### Overview of mean nearest-neighbour distance and transverse speed of sound in crystals of space group Imm2 that contain phosphorus

This page collects the mean nearest-neighbour distance and transverse speed of sound of 11 crystals of space group Imm2 that contain phosphorus, as calculated with PET-OMat-S in UPET.

| crystal | mean nearest-neighbour distance (Å) | transverse speed of sound (km/s) |
|---|---|---|
| HfVAsP | 2.524 | 2.8 |
| Ga3AsP2 | 2.399 | 3.2 |
| AlGaInP3 | 2.422 | 3.3 |
| AlGa4AsP4 | 2.397 | 3.5 |
| Al3P2N | 2.079 | 4.7 |
| Nb2AsP | 2.571 | 3.7 |
| Nb3AsP2 | 2.568 | 3.8 |
| GaIn4Sb2P3 | 2.630 | 2.3 |
| Al3PN2 | 1.986 | 5.3 |
| GaIn4Bi2P3 | 2.659 | 1.8 |
| GaIn4As2P3 | 2.563 | 2.5 |

GaIn4Bi2P3 has the largest mean nearest-neighbour distance in the table, at 2.659 Å, while Al3PN2 has the smallest mean nearest-neighbour distance, at 1.986 Å. Broadly speaking, crystals whose mean nearest-neighbour distance is larger mostly have a lower transverse speed of sound.

Comparing Nb3AsP2 and Ga3AsP2 shows an exception. The mean nearest-neighbour distance is larger for Nb3AsP2 (2.568 Å) than for Ga3AsP2 (2.399 Å). The transverse speed of sound, however, is higher for Nb3AsP2 (3.8 km/s) than for Ga3AsP2 (3.2 km/s). Likewise, Nb2AsP and HfVAsP do not follow the trend. The mean nearest-neighbour distance of Nb2AsP is larger, at 2.571 Å against 2.524 Å for HfVAsP, yet the transverse speed of sound of Nb2AsP, 3.7 km/s, is higher than that of HfVAsP, 2.8 km/s. Replacing one element by the one below it in its group gives the series GaIn4As2P3 2.563 Å, GaIn4Sb2P3 2.630 Å, GaIn4Bi2P3 2.659 Å, and the mean nearest-neighbour distance rises each time.